## A table of volume per atom and density for crystals of space group P6_3/mmc

Below are 16 crystals of space group P6_3/mmc. For each one the table gives the volume per atom and density, as calculated with LDA in VASP. LDA usually gives volumes slightly smaller than measured, so densities come out slightly too high.

```
crystal,volume per atom (Å³),density (g/cm³)
BaGe,44.4,3.9
Tl3Pb,27.8,12.3
MgTl3,25.4,10.4
GaSe,23.5,5.3
ZrClF,21.6,3.7
Li3Sb,18.6,3.2
Ti3AgS3,17.7,4.6
InPd2,15.9,11.4
ZrInNi2,15.2,8.8
ZrNi2Sb,15.2,9.0
LuAuO2,15.0,11.2
LaMg2Cu9,14.0,7.5
Cu3Pd,11.8,10.4
Mn3Ga,10.9,8.9
GaCuO2,10.6,6.5
Ni2Si,10.4,7.8
```

In this table, volume per atom and density show no clear relation to each other. Density is the mean atomic mass divided by the volume per atom. With mass in u and volume in Å³, multiplying by 1.6605 gives g/cm³. Of all entries, BaGe has the largest volume per atom at 44.4 Å³, and Ni2Si has the smallest volume per atom at 10.4 Å³.